### Volume per atom, product of resistivity and mean free path and Drude plasma energy for crystals that contain tantalum

The volume per atom, product of resistivity and mean free path and Drude plasma energy below were calculated for 11 crystals that contain tantalum with PBEsol, using the unnamed code.

```
crystal	volume per atom (Å³)	resistivity × mean free path (×10⁻¹⁶ Ω m²)	Drude plasma energy (eV)
TaAlC2 (R-3m)	10.3	16.047	4.958
TaMoC2 (P-6m2)	10.7	10.355	4.571
TaSi2C3 (P3m1)	11.6	19.040	2.764
TaSiC2 (P-6m2)	11.7	8.821	6.200
Ta2B (CdI2 type)	14.3	8.781	5.027
TaWSi (Ima2)	15.1	10.995	4.265
Ta2RuW (Heusler)	15.9	20.113	3.994
TaSiGe2 (R-3m)	16.8	12.344	5.749
TaAu2 (I4/mmm)	17.0	12.262	4.292
ZrTaSi2 (P4/mmm)	17.7	13.216	4.326
ZrTaSi (P4/nmm)	17.8	16.588	4.146
```

The volume per atom is largest for ZrTaSi, at 17.8 Å³, and smallest for TaAlC2, at 10.3 Å³. No clear link between volume per atom and Drude plasma energy appears here. Mean volume per atom: 11.1 Å³ for the 4 crystals that contain carbon, 16.4 Å³ for the rest.